For 14 crystals of four elements, the net spin moment per atom and density were calculated with PBE using VASP, and the results are gathered in the following table.

| crystal | structure | net moment per atom (μB) | density (g/cm³) |
|---|---|---|---|
| MnFeCoSi | F-43m | 1.00 | 7.5 |
| FeNiPtRe | Pmmm | 0.56 | 15.7 |
| MnAlNiSn | F-43m | 0.90 | 6.8 |
| Sr2HfRuO6 | I4/m | 0.20 | 7.0 |
| Li4Co3RuO8 | R-3m | 0.06 | 5.2 |
| Na2CuC2O6 | P2_1/c | 0.09 | 2.8 |
| Al4CoNi2Pt | I4/mmm | 0.12 | 7.8 |
| NbFeSn2O6 | Amm2 | 0.50 | 5.7 |
| Fe2SeI2O | P4mm | 0.73 | 5.6 |
| SmY2ClO4 | P4/mmm | 0.62 | 5.0 |
| Nd2TiAlO6 | P4/mmm | 0.68 | 6.6 |
| La2TiVO6 | P4/mmm | 0.16 | 6.4 |
| LiFeAs2O7 | C2 | 0.45 | 4.0 |
| TaVFe2O8 | Amm2 | 0.83 | 5.0 |

Within this set, MnFeCoSi has the largest net spin moment per atom, at 1.00 μB, whereas Li4Co3RuO8 has the smallest net spin moment per atom, at 0.06 μB. The density offers little guidance as to the net spin moment per atom here, since the two show no clear connection across the table. For the 6 crystals that contain iron, the net spin moment per atom averages 0.68 μB, whereas for the remaining crystals it averages 0.35 μB.